Crystals that contain selenium: mean nearest-neighbour distance and formation energy

The following table holds 8 crystals that contain selenium. For each of them the mean nearest-neighbour distance and formation energy were calculated with r2SCAN+D3(BJ), and the program used was VASP 6.6.1.

```
crystal            mean nearest-neighbour distance (Å)  formation energy (eV/atom)
HfTi3Se8 (P-3m1)                                  2.57                     -1.3592
SiSe2 (C222_1)                                    2.28                     -0.3555
Au8TeSe4S3 (P3m1)                                 2.46                      0.1370
GeSe2 (P2_1/c)                                    2.36                     -0.2945
TaSe2 (P6_3mc)                                    2.59                     -0.9237
Hf3TeSe3S2 (P3m1)                                 2.63                     -1.5641
Ti4Se7S (P3m1)                                    2.54                     -1.1969
ReMoSe4 (P2_1/m)                                  2.51                     -0.4911
```

The formation energy is highest for Au8TeSe4S3, at 0.1370 eV/atom, and lowest for Hf3TeSe3S2, at -1.5641 eV/atom. If we compare two crystals, the one with the higher formation energy will in most cases have the smaller mean nearest-neighbour distance. Au8TeSe4S3 and SiSe2 go against the tendency. Although the formation energy of Au8TeSe4S3 is higher (0.1370 eV/atom versus -0.3555 eV/atom), its mean nearest-neighbour distance is larger than that of SiSe2 (2.46 Å versus 2.28 Å).